**Crystals that contain nitrogen compared by densities**

For this comparison I took 10 crystals that contain nitrogen and calculated their densities with PBE, using VASP. No calculation lies behind the mean atomic mass. The formula fixes it. Because PBE usually gives slightly larger volumes than measured, the densities here are likely slightly too low.

```
crystal      structure  mean atomic mass (u)  density (g/cm³)
Al6GaBN8         P-42m                 22.16              3.6
LuSc3AlN5          R3m                 40.69              6.0
GaIn3N4            R3m                 58.78              6.5
GaIn5N6           Pmm2                 60.66              6.6
In2AgAuI2N2         C2                102.04              6.7
Zr2Nb2N3        I4/mmm                 58.61              7.6
Zr2HfTiN4           Cm                 58.10              8.4
TmN          rock salt                 91.47             10.8
Ta2CrWN2          P4mm                104.29             14.6
Ta5WN3              Cm                125.62             15.7
```

I see a general tendency for the density to be higher when the mean atomic mass is higher. It is a tendency, not a law. The rule does not hold for GaIn5N6 compared with Zr2HfTiN4. Its mean atomic mass is higher (60.66 u versus 58.10 u), but its density is lower (6.6 g/cm³ versus 8.4 g/cm³). The atoms of GaIn5N6 are heavier on average, yet it is less dense than Zr2HfTiN4. The reason is that they take up more room: 15.326 Å³ per atom against 11.440 Å³. Density is the mean atomic mass divided by the volume per atom, so the extra volume more than cancels the extra mass. The 3 crystals that contain gallium have a mean density of 5.6 g/cm³, the others one of 10.0 g/cm³.